This table covers 11 crystals that contain antimony. It shows elastic constant C44 and Young's modulus. These were computed with PBEsol, using GPAW. Unlike the other columns, the mean atomic mass is not computed. The formula gives it.

\begin{tabular}{lrrrr}
\hline
crystal & structure & mean atomic mass (u) & C44 (GPa) & Young's modulus (GPa) \\
\hline
NbFeSb & half-Heusler & 90.17 & 73 & 229 \\
LuNiSb & half-Heusler & 118.47 & 62 & 170 \\
LuPdSb & half-Heusler & 134.38 & 56 & 130 \\
Ga5Sb4As & I-4 & 91.06 & 41 & 83 \\
AlIn4SbP4 & I-4 & 73.19 & 42 & 82 \\
Al2SbAs & P3m1 & 62.66 & 26 & 82 \\
LiZnSb & half-Heusler & 64.69 & 35 & 73 \\
GaTlSb2 & P-4m2 & 129.41 & 26 & 53 \\
CaPb2SbP & P3m1 & 121.44 & 12 & 43 \\
AlSbO4 & I-4 & 35.46 & 10 & 29 \\
K2Ca2SbAs & P4mm & 59.17 & 7 & 27 \\
\hline
\end{tabular}

- The Young's modulus ranges from 27 GPa for K2Ca2SbAs to 229 GPa for NbFeSb.
- Compare Young's modulus and elastic constant C44. In most cases, the crystal with the higher Young's modulus also has the higher elastic constant C44.
- Compare Al2SbAs with LiZnSb. Al2SbAs has the higher Young's modulus: 82 GPa against 73 GPa. Its elastic constant C44 is lower, though: 26 GPa against 35 GPa.

These results say nothing about whether each crystal can be made. Some of them exist only on paper.